This table covers 12 films that contain oxygen. It shows the mean nearest-neighbour distance and band gap of each. The values were computed with LDA, using Quantum ESPRESSO 7.5.

\begin{tabular}{lrrrr}
\hline
crystal & crystal structure & film & mean nearest-neighbour distance (Å) & band gap (eV) \\
\hline
MgO(001) & – & 8 Å, Mg at the surface & 2.07 & 3.725 \\
Hf3Sn2O10(100) & – & 9 Å, Sn at the surface & 2.07 & 0.476 \\
Li2HfO3(100) & C2/m & 4.7 Å & 2.07 & 4.174 \\
YTiO3(001) & Pnma & 5.2 Å & 1.96 & 0.000 \\
TaNO(001) & P2\_1/c & 7.6 Å & 1.94 & 1.775 \\
MgGaInO4(11-20) & R3m & 8.3 Å & 1.94 & 1.919 \\
GaAgO2(11-20) & P3m1 & 7.7 Å & 1.91 & 0.804 \\
CoPdO2(11-20) & R-3m & 7.0 Å & 1.86 & 0.000 \\
Ga2O3(100) & – & 12 Å, Ga at the surface & 1.85 & 2.381 \\
AlGaO3(11-20) & R3c & 4.9 Å & 1.82 & 2.133 \\
Cu2O(111) & Pn-3m & 12.1 Å & 1.81 & 0.587 \\
MgSiO3(10-11) & R-3 & 7.8 Å & 1.76 & 3.312 \\
\hline
\end{tabular}

The band gap does not follow the mean nearest-neighbour distance in any clear way here.